Crystals of four elements: net spin moments per atom

We calculated the net spin moments per atom of 9 crystals of four elements with PBEsol. The calculations were run in VASP. The results are in the table. The column with the mean atomic mass needs no calculation. The formula is enough to find it.

```
crystal     structure  net moment per atom (μB)  mean atomic mass (u)
Mn2NiAuSb2      P-62m                     1.309                101.51
CoNi2Pd4Pt        R3m                     0.547                 99.63
Cs2HfTiBr6      P-3m1                     0.196                 97.16
Hf2CoNiSi2        R3m                     0.089                 88.46
Y4MnFe3Si4      P-4m2                     0.190                 57.54
SrFeCuO3         Amm2                     0.641                 42.50
CrSbAsO6         P312                     0.264                 38.30
MgZnCuO3         P3m1                     0.066                 33.54
LiNbMnO4       P4_322                     0.714                 31.25
```

- The net spin moment per atom is largest for Mn2NiAuSb2, at 1.309 μB. It is smallest for MgZnCuO3, at 0.066 μB.
- The net spin moment per atom does not tell us much about the mean atomic mass in this table. There is no clear pattern.
- Taking only the 3 crystals that contain manganese, the mean net spin moment per atom is 0.738 μB. Taking all the others, it is 0.300 μB.

These results say nothing about whether the crystals can be made. Some of them exist only on paper.